### Calculated work function and density of states near the Fermi level of films that contain tantalum

The following table contains calculated work function and density of states near the Fermi level for 11 films that contain tantalum. All calculations used PBEsol and were run in CP2K. Prior to these calculations, the geometries were optimised with r2SCAN.

```
crystal,crystal structure,film,work function (eV),DOS within 0.2 eV of the Fermi level (states/eV per atom)
Ta3WN4(100),Imm2,7.3 Å,4.7,0.508
Ti2TaBi(110),P4/mmm,4.9 Å,4.4,1.661
HfTa2Si6(001),C222,19.9 Å,4.4,0.412
Ta6Nb(100),C2/m,10.3 Å,4.3,1.292
TaNbSe8(100),P422,5.9 Å,4.3,0.364
TaC(110),zinc blende,13.6 Å,4.2,0.360
Hf2TaSi2(100),P4/mbm,10.2 Å,4.1,0.748
Ta2N(11-20),P-31m,5.3 Å,4.0,0.915
TiTaAl3Co(010),Amm2,3.7 Å,3.7,0.926
Ta2CN(110),Cmc2_1,4.1 Å,3.2,0.701
MgTaN2(110),P4/mmm,4.4 Å,2.6,0.273
```

The data do not reveal any clear connection between the work function and the density of states near the Fermi level. Across the table, the work function is largest for Ta3WN4(100) (4.7 eV) and smallest for MgTaN2(110) (2.6 eV). Taking the 4 entries that contain nitrogen separately, we obtain a mean work function of 3.6 eV, against 4.2 eV for the rest of the table.